Calculated effective hole mass, effective electron mass and band gap for crystals that contain zinc

PBE+D3 calculations in GPAW supply the effective hole mass, effective electron mass and band gap for the 14 crystals that contain zinc of this table. All structures come from an earlier relaxation with PBEsol. The mean atomic mass is derived from the formula alone.

<table>
<tr><th>crystal</th><th>structure</th><th>hole mass (mₑ)</th><th>mean atomic mass (u)</th><th>electron mass (mₑ)</th><th>band gap (eV)</th></tr>
<tr><td>Mg3Zn2CdO6</td><td>P1</td><td>0.940</td><td>34</td><td>0.3</td><td>1.7</td></tr>
<tr><td>ZnCdTe2</td><td>R3m</td><td>0.180</td><td>108</td><td>0.1</td><td>0.8</td></tr>
<tr><td>Zn2Cd2SeS3</td><td>P3m1</td><td>0.375</td><td>66</td><td>0.1</td><td>0.8</td></tr>
<tr><td>Mg2ZnHgTe4</td><td>Cm</td><td>0.309</td><td>103</td><td>0.1</td><td>1.0</td></tr>
<tr><td>MgZnSe2</td><td>R3m</td><td>0.311</td><td>62</td><td>0.1</td><td>1.7</td></tr>
<tr><td>Zn4SeS3</td><td>Pm</td><td>0.386</td><td>55</td><td>0.2</td><td>1.9</td></tr>
<tr><td>Zn6Te3SeS2</td><td>P-4m2</td><td>0.231</td><td>77</td><td>0.1</td><td>1.0</td></tr>
<tr><td>Mg2ZnCdO4</td><td>P3m1</td><td>1.073</td><td>36</td><td>0.2</td><td>0.9</td></tr>
<tr><td>MgZnGa4O8</td><td>F-43m</td><td>2.210</td><td>35</td><td>0.3</td><td>2.9</td></tr>
<tr><td>Zn3Hg3SeS5</td><td>P3m1</td><td>0.181</td><td>86</td><td>0.1</td><td>0.4</td></tr>
<tr><td>ZnSiN2</td><td>P3m1</td><td>0.650</td><td>30</td><td>0.2</td><td>0.8</td></tr>
<tr><td>Zn2TeSe</td><td>P3m1</td><td>0.227</td><td>84</td><td>0.1</td><td>0.6</td></tr>
<tr><td>Mg4ZnCdO6</td><td>P1</td><td>1.153</td><td>31</td><td>0.3</td><td>2.0</td></tr>
<tr><td>Zn3CdSeS3</td><td>R3m</td><td>0.340</td><td>60</td><td>0.1</td><td>1.5</td></tr>
</table>

The band gap ranges from 0.4 eV for Zn3Hg3SeS5 to 2.9 eV for MgZnGa4O8. In most cases, a crystal with a larger band gap also has a larger effective hole mass. MgZnSe2 runs against this: its band gap is larger than that of Mg2ZnCdO4 (1.7 eV against 0.9 eV), yet its effective hole mass is smaller (0.311 mₑ against 1.073 mₑ). A mean band gap of 1.9 eV holds for the 4 crystals that contain oxygen, and one of 1.1 eV for the others.